For this table we took 7 crystals that contain gallium and ran PET-MAD-S 1.6 calculations in UPET to get their density and basal-plane lattice thermal conductivity at 300 K.

```
crystal     structure  density (g/cm³)  basal-plane lattice thermal conductivity at 300 K (W/(m K))
ScGa2InN4        R-3m              6.9                                                            6
Al2GaN3         P-3m1              5.3                                                           16
Al2GaInSb4       P3m1              4.9                                                           18
Ga5As3P2          R3m              4.9                                                           34
GaAlN2            R3m              4.7                                                          167
AlGa2As3        I-4m2              4.7                                                           36
AlGa2P3          P3m1              3.5                                                           55
```

As a tendency rather than a strict rule, the crystals with the higher densities had the lower basal-plane lattice thermal conductivities at 300 K. Take GaAlN2 and AlGa2P3. GaAlN2 had a higher density (4.7 g/cm³ vs. 3.5 g/cm³) but a higher basal-plane lattice thermal conductivity at 300 K (167 W/(m K) vs. 55 W/(m K)), which went against the trend.